### Screening of indium-doped crystals: distance to the site's neighbours and substitution energy

The 19 indium-doped crystals considered here were each calculated with SevenNet-0, using SevenNet, and their distance to the site's neighbours and substitution energy are collected in the table.

```
crystal    crystal structure                             defect  mean distance to neighbours (Å)  substitution energy (eV)
LaAl3Au                 I4mm         In-doped, cell of 25 atoms                            2.772                     0.370
Si6GeSn                P-42m         In-doped, cell of 32 atoms                            2.576                     0.424
Ge2SiN4                   Pm         In-doped, cell of 42 atoms                            2.077                     2.274
MgCd2Se3              Cmc2_1         In-doped, cell of 24 atoms                            2.676                     1.355
CaHg               CsCl type         In-doped, cell of 32 atoms                            3.304                     0.145
NiSi2               fluorite         In-doped, cell of 24 atoms                            2.476                     0.573
HfSnO4                Pmn2_1         In-doped, cell of 24 atoms                            2.176                     1.555
Y2Al3SiSn                 Cm         In-doped, cell of 28 atoms                            2.960                     0.279
SiGe4Sn5                 R3m         In-doped, cell of 30 atoms                            2.784                     0.144
Ba2ZnAsN              P2_1/m         In-doped, cell of 40 atoms                            2.193                     0.548
TiAl                  P4/mmm         In-doped, cell of 32 atoms                            2.924                     0.595
ZnHgTeSe                 R3m         In-doped, cell of 28 atoms                            2.732                    -0.661
Si3Ge3N8                 P-6         In-doped, cell of 28 atoms                            2.071                     2.678
Si7Ge                     R3         In-doped, cell of 32 atoms                            2.663                     0.404
NbSiAs                P4/nmm         In-doped, cell of 24 atoms                            2.702                     1.962
Al6GaSbP6                R3m         In-doped, cell of 42 atoms                            2.706                     0.645
SnO2                       –  In-doped, sheet, cell of 36 atoms                            2.208                     0.687
BaPdSiGe2               I4mm         In-doped, cell of 25 atoms                            2.800                     0.141
GeO2                P4_2/mnm         In-doped, cell of 24 atoms                            2.117                     2.525
```

The distance to the site's neighbours ranges from 2.071 Å for In-doped Si3Ge3N8 to 3.304 Å for In-doped CaHg. On the whole, a higher substitution energy is accompanied by a smaller distance to the site's neighbours. An exception is In-doped NbSiAs. Its substitution energy (1.962 eV) is higher than that of In-doped Ba2ZnAsN (0.548 eV), yet its distance to the site's neighbours, 2.702 Å, is larger than the 2.193 Å of In-doped Ba2ZnAsN.

The defects are neutral, and their energies refer to atoms exchanged with the pure elements.